Calculated lattice parameters a for crystals with the rock-salt structure

We ran r2SCAN+rVV10 calculations in the unnamed code on 6 crystals with the rock-salt structure, and what you see in the table are the resulting lattice parameters a. Unlike the other values, the mean atomic mass doesn't come from a calculation. The formula fixes it.

| crystal | a (Å) | mean atomic mass (u) |
|---|---|---|
| VN | 4.092 | 32.5 |
| ZrN | 4.577 | 52.6 |
| BeS | 4.625 | 20.5 |
| TmN | 4.777 | 91.5 |
| NdN | 5.093 | 79.1 |
| LaSe | 6.081 | 108.9 |

Among these crystals, LaSe has the largest lattice parameter a, 6.081 Å, while VN has the smallest, 4.092 Å. So lattice parameter a and mean atomic mass tend to rise together, and a larger lattice parameter a generally means a higher mean atomic mass. Against the trend, BeS has a larger lattice parameter a than VN, 4.625 Å against 4.092 Å, and a mean atomic mass that is lower, 20.5 u against 32.5 u.